## Calculated shear modulus, elastic constant C44 and minimum optical phonon frequency of crystals that contain magnesium

The 8 crystals that contain magnesium in the table below are compared by their shear modulus, elastic constant C44 and minimum optical phonon frequency, which were computed with MACE 0.3.16 at the MACE-MPA-0 level.

```
crystal	structure	shear modulus (GPa)	C44 (GPa)	min. optical phonon at Γ (cm⁻¹)
LuMgNO	P4/mmm	141	148.11	168.14
Mg2Pb	antifluorite	14	16.25	158.94
MgZrN2	P3m1	66	41.08	121.98
Mg3FeS8	R-3	42	43.08	116.95
MgGaCu2	I-4m2	24	38.20	112.73
MgZnCuO3	P3m1	31	25.49	68.30
Mg2GaCuTe4	I-42m	16	21.45	55.35
SrLi2MgAsPO8	P3	46	48.51	43.58
```

At 168.14 cm⁻¹, the minimum optical phonon frequency of LuMgNO is the highest in the table, whereas SrLi2MgAsPO8 has the lowest minimum optical phonon frequency, with 43.58 cm⁻¹. For these crystals, the shear modulus and the minimum optical phonon frequency vary without any clear connection to each other. The mean minimum optical phonon frequency of the other crystals is 121.92 cm⁻¹, while the 3 that contain copper reach a mean of 78.79 cm⁻¹.